## Crystals of three elements: electronic permittivity, effective hole mass and elastic constant C44

Here are 9 crystals of three elements, each with its electronic permittivity, effective hole mass and elastic constant C44 as calculated with PBEsol in the unnamed code.

| crystal | structure | electronic relative permittivity | hole mass (mₑ) | C44 (GPa) |
|---|---|---|---|---|
| Li5BrCl4 | I4/mmm | 3.163 | 1.0 | 23.8 |
| Ba4SrO5 | I4/m | 4.226 | 0.9 | 36.6 |
| ZrGeO4 | I4_1/amd | 4.541 | 2.3 | 85.9 |
| NaInS2 | I-42d | 4.639 | 0.6 | 16.2 |
| Mg3ZnSe4 | P-43m | 5.329 | 0.4 | 24.6 |
| ScAlN2 | R-3m | 8.053 | 0.5 | 156.9 |
| MgZn4Te5 | I-4m2 | 8.248 | 0.2 | 25.4 |
| Hf2SN2 | P6_3/mmc | 8.963 | 0.4 | 85.0 |
| ScTlS2 | P6_3/mmc | 9.387 | 0.3 | 30.5 |

Ordering the crystals by rising electronic permittivity puts them roughly in order of falling effective hole mass. Compare ZrGeO4 and Li5BrCl4. The electronic permittivity is 4.541 for ZrGeO4 and 3.163 for Li5BrCl4, so ZrGeO4 has the higher electronic permittivity. Still, its effective hole mass of 2.3 mₑ is larger than the 1.0 mₑ of Li5BrCl4. The largest effective hole mass belongs to ZrGeO4 (2.3 mₑ), the smallest effective hole mass to MgZn4Te5 (0.2 mₑ).